For 7 point defects in crystals that contain sulfur, the maximum shift of a host atom, defect formation energy and outward shift of the neighbours were calculated with MACE-MPA-0+D3(BJ) using MACE, and the results are collected in the following table.

<table>
<tr><th>crystal</th><th>crystal structure</th><th>defect</th><th>max. shift of a host atom (Å)</th><th>defect formation energy (eV)</th><th>mean outward shift of neighbours (Å)</th></tr>
<tr><td>W2TeSe2S</td><td>P3m1</td><td>Te-on-Se antisite (site 1 of 2), cell of 24 atoms</td><td>0.139</td><td>0.7</td><td>-0.07</td></tr>
<tr><td>Ga4TeSe2S</td><td>P3m1</td><td>Ga-on-S antisite, cell of 32 atoms</td><td>0.111</td><td>2.5</td><td>-0.04</td></tr>
<tr><td>GaInS2</td><td>P6_3mc</td><td>Ga-on-In antisite, cell of 32 atoms</td><td>0.177</td><td>-0.3</td><td>-0.15</td></tr>
<tr><td>WMoS4</td><td>P-6m2</td><td>S vacancy (next to 3 Mo), cell of 23 atoms</td><td>0.084</td><td>3.0</td><td>-0.01</td></tr>
<tr><td>AgGaS2</td><td>I-42d</td><td>Ag vacancy, cell of 31 atoms</td><td>0.194</td><td>0.7</td><td>-0.17</td></tr>
<tr><td>MgSc2S4</td><td>spinel</td><td>Mg-on-S antisite, cell of 28 atoms</td><td>1.923</td><td>4.2</td><td>0.53</td></tr>
<tr><td>Ga4Se3S</td><td>P3m1</td><td>Ga-on-Se antisite (site 1 of 3), cell of 32 atoms</td><td>0.077</td><td>2.7</td><td>0.05</td></tr>
</table>

On the whole, the outward shift of the neighbours follows the defect formation energy, with crystals of higher defect formation energy mostly showing a larger outward shift of the neighbours. A counterexample is provided by the S vacancy in WMoS4, whose defect formation energy of 3.0 eV is higher than the 2.7 eV of the Ga-on-Se antisite in Ga4Se3S, while its outward shift of the neighbours of -0.01 Å is smaller than that of the Ga-on-Se antisite in Ga4Se3S, which is 0.05 Å. The two ends of the range in defect formation energy are marked by the Mg-on-S antisite in MgSc2S4, with 4.2 eV, and by the Ga-on-In antisite in GaInS2, with -0.3 eV. All defects considered here are neutral. Their energies are given for atoms exchanged with the pure elements.